## The density of states near the Fermi level and linear thermal expansion coefficient at 300 K of crystals of space group Cmmm from calculation

The table lists the density of states near the Fermi level and linear thermal expansion coefficient at 300 K of 7 crystals of space group Cmmm. All values were calculated with r2SCAN in VASP.

```
crystal,DOS within 0.2 eV of the Fermi level (states/eV per atom),linear thermal expansion at 300 K (×10⁻⁶/K)
WMo,0.48,4.66
VMo,0.88,5.99
TiMo,1.12,7.83
VAl,0.58,8.39
Al3Ni5,0.47,10.29
Al3Pt5,0.29,10.59
Al3Pd5,0.33,11.85
```

Crystals with a larger linear thermal expansion coefficient at 300 K mostly have a lower density of states near the Fermi level. TiMo and WMo go against this tendency. TiMo has the larger linear thermal expansion coefficient at 300 K, 7.83 ×10⁻⁶/K against 4.66 ×10⁻⁶/K. Yet its density of states near the Fermi level is higher, 1.12 states/eV per atom against 0.48 states/eV per atom. The linear thermal expansion coefficient at 300 K does not follow one direction in the series Al3Ni5 10.29 ×10⁻⁶/K, Al3Pd5 11.85 ×10⁻⁶/K, Al3Pt5 10.59 ×10⁻⁶/K. Only one element is replaced, each time by the next one down its group.